Data brief on crystals that contain tellurium: band gap, density and volume per atom

The table lists 18 crystals that contain tellurium with their band gap, density and volume per atom. I calculated all values with r2SCAN in VASP.

```json
[
  {"crystal": "SrCaTe2 (P4/mmm)", "band gap (eV)": 2.06, "density (g/cm³)": 4.5, "volume per atom (Å³)": 35.32},
  {"crystal": "CsKTiAg2Te4 (Pma2)", "band gap (eV)": 1.12, "density (g/cm³)": 5.0, "volume per atom (Å³)": 35.17},
  {"crystal": "SnPb4Te5 (R-3m)", "band gap (eV)": 0.86, "density (g/cm³)": 7.7, "volume per atom (Å³)": 34.39},
  {"crystal": "CsK3Ti2Ag4Te8 (Amm2)", "band gap (eV)": 1.07, "density (g/cm³)": 4.8, "volume per atom (Å³)": 34.25},
  {"crystal": "K2TiAg2Te4 (P4_2/mcm)", "band gap (eV)": 1.03, "density (g/cm³)": 4.7, "volume per atom (Å³)": 33.32},
  {"crystal": "In2SnTe4 (I-4m2)", "band gap (eV)": 0.00, "density (g/cm³)": 6.3, "volume per atom (Å³)": 32.28},
  {"crystal": "Al3In5Te8 (C2)", "band gap (eV)": 0.19, "density (g/cm³)": 5.4, "volume per atom (Å³)": 32.05},
  {"crystal": "CdPb3Te3Se (Pmmm)", "band gap (eV)": 0.00, "density (g/cm³)": 7.8, "volume per atom (Å³)": 31.70},
  {"crystal": "MgAlInTe2S2 (C2)", "band gap (eV)": 1.90, "density (g/cm³)": 3.9, "volume per atom (Å³)": 29.17},
  {"crystal": "Cd4TeSeS2 (Pmm2)", "band gap (eV)": 0.87, "density (g/cm³)": 5.2, "volume per atom (Å³)": 28.55},
  {"crystal": "ZnCd3TeSe2S (Cm)", "band gap (eV)": 1.05, "density (g/cm³)": 5.4, "volume per atom (Å³)": 27.82},
  {"crystal": "CdCu2SnTeSe3 (Amm2)", "band gap (eV)": 0.00, "density (g/cm³)": 5.8, "volume per atom (Å³)": 25.99},
  {"crystal": "Zn3HgTeSe3 (Cm)", "band gap (eV)": 0.86, "density (g/cm³)": 6.1, "volume per atom (Å³)": 25.77},
  {"crystal": "CaZn5Te6 (P-31m)", "band gap (eV)": 0.00, "density (g/cm³)": 6.2, "volume per atom (Å³)": 25.25},
  {"crystal": "GaTe (CsCl type)", "band gap (eV)": 0.00, "density (g/cm³)": 6.5, "volume per atom (Å³)": 25.03},
  {"crystal": "PtGe2Te3 (Immm)", "band gap (eV)": 0.00, "density (g/cm³)": 8.3, "volume per atom (Å³)": 24.08},
  {"crystal": "RhAsTe (P2_13)", "band gap (eV)": 0.72, "density (g/cm³)": 8.5, "volume per atom (Å³)": 19.88},
  {"crystal": "Zn3PtTeSe3 (P4/mmm)", "band gap (eV)": 0.00, "density (g/cm³)": 8.0, "volume per atom (Å³)": 19.60}
]
```

On the whole, a larger band gap mostly comes with a lower density here. SnPb4Te5 and CdCu2SnTeSe3 do not fit the tendency. With 0.86 eV against 0.00 eV, SnPb4Te5 has the larger band gap, while its density of 7.7 g/cm³ is higher than the 5.8 g/cm³ of CdCu2SnTeSe3.

The tendency also fails for RhAsTe and In2SnTe4. I get 0.72 eV and 0.00 eV for the band gap, so RhAsTe has the larger band gap, but I get 8.5 g/cm³ and 6.3 g/cm³ for the density, so its density is higher. For density, the range runs from 3.9 g/cm³ for MgAlInTe2S2 up to 8.5 g/cm³ for RhAsTe.